Results for crystals that contain niobium: formation energies

Below are formation energies for 19 crystals that contain niobium, as obtained from calculations with SOGGA in VASP 6.6.1. Mean atomic masses are derived from the formulas, not from the calculations.

```
crystal	structure	formation energy (eV/atom)	mean atomic mass (u)
Nb3Ru	Fm-3m	-0.21	94.9
Ta2Nb2CN	P3m1	-0.81	95.6
Nb3W	Fm-3m	-0.03	115.6
TaNb3	Fm-3m	0.00	114.9
ZrNb2CN2	Imm2	-1.26	52.8
Nb2VNi	Ama2	-0.07	73.9
Nb3Mo	Fm-3m	-0.06	93.7
Nb3B2	P4/mbm	-0.74	60.1
NbCu6Mo	P4/mmm	0.21	71.3
Nb4CN2	I-4m2	-1.01	58.8
Nb3Ni	Pm-3n	-0.07	84.4
NbSi	Cmcm	-0.72	60.5
TaNbC2	P-6	-0.10	74.5
TiNbCN	P4mm	-1.20	41.7
NbCo6Mo	P4/mmm	-0.08	67.8
Nb6AlSnC2	Fm-3m	-0.24	72.7
Nb2CN	Imm2	-0.83	53.0
NbAl6Mo	P4/mmm	-0.34	43.8
NbV5Ni2	P-4m2	-0.12	58.1
```

Where the mean atomic mass is higher, the formation energy is usually higher too. The tendency does not hold for Ta2Nb2CN compared with NbCo6Mo. With mean atomic mass values of 95.6 u and 67.8 u, their formation energies are -0.81 eV/atom and -0.08 eV/atom, so the formation energy of Ta2Nb2CN is lower. Nb3Ru and NbCu6Mo also depart from the tendency. Nb3Ru has the higher mean atomic mass, 94.9 u compared with 71.3 u, but its formation energy of -0.21 eV/atom is lower than the 0.21 eV/atom of NbCu6Mo. Of all entries, NbCu6Mo shows the highest formation energy (0.21 eV/atom) and ZrNb2CN2 the lowest (-1.26 eV/atom). Separating the 5 crystals that contain nitrogen from the others gives mean formation energies of -1.02 eV/atom and -0.18 eV/atom, respectively.